This table covers 8 crystals of space group I4_1/amd. The columns give band gap and volume per atom, calculated with r2SCAN in GPAW. The mean atomic mass comes from the formula, not from the calculations.

```
crystal	band gap (eV)	mean atomic mass (u)	volume per atom (Å³)
ScPO4	5.192	23.3	10.54
LuTaO4	4.892	70.0	14.10
ZrO2	4.497	41.1	14.25
AuBr	2.284	138.4	29.58
AuCl	2.095	116.2	25.77
AuF	0.680	108.0	19.39
Sb	0.000	121.8	28.93
Ge	0.000	72.6	18.58
```

- A larger volume per atom mostly goes with a higher mean atomic mass.
- ZrO2 does not follow this. Its volume per atom is larger than that of LuTaO4, 14.25 Å³ against 14.10 Å³. Yet its mean atomic mass is lower: 41.1 u against 70.0 u.
- The volume per atom is largest for AuBr (29.58 Å³) and smallest for ScPO4 (10.54 Å³).